# Films that contain tin: surface energy and minimum direct gap

The table below holds the surface energy and minimum direct gap for 14 films that contain tin. All values are computed with PBE in Quantum ESPRESSO.

| crystal | crystal structure | film | surface energy (J/m²) | minimum direct gap (eV) |
|---|---|---|---|---|
| Cs2SnCl6(111) | Fm-3m | 6.2 Å | 0.06 | 2.87 |
| K2SnTe3(001) | Cmce | 13.3 Å | 0.15 | 1.23 |
| SnPbTeS(010) | Cm | 8.8 Å | 0.18 | 1.13 |
| GeSnTeS(010) | Cm | 8.4 Å | 0.21 | 1.04 |
| CdSnTe3(11-20) | R3m | 6.5 Å | 0.21 | 0.26 |
| ScSnSe2I(100) | I-4m2 | 6.8 Å | 0.26 | 0.70 |
| CdSnS3(11-20) | R-3 | 13.2 Å | 0.31 | 0.90 |
| CaMg2Sn2S5(100) | I4/mmm | 8.0 Å | 0.34 | 1.49 |
| SnSiO4(110) | C222_1 | 5.3 Å | 0.39 | 2.77 |
| Sn2Pb3Se3S2(11-20) | R-3m | 6.4 Å | 0.45 | 0.29 |
| TiSnO4(010) | Cmmm | 6.7 Å | 0.51 | 2.26 |
| MgSnP2(110) | I-42d | 4.2 Å | 0.56 | 1.58 |
| ZnSnN2(11-20) | R3m | 8.5 Å | 1.16 | 0.25 |
| HfSnO4(001) | P2/c | 7.9 Å | 1.19 | 2.10 |

Knowing the minimum direct gap of a crystal in this table tells little about its surface energy. I split the table into the 3 crystals that contain oxygen and the others. The mean surface energy is 0.70 J/m² for the first group and 0.35 J/m² for the second. The surface energy is highest for HfSnO4(001), at 1.19 J/m², and lowest for Cs2SnCl6(111), at 0.06 J/m².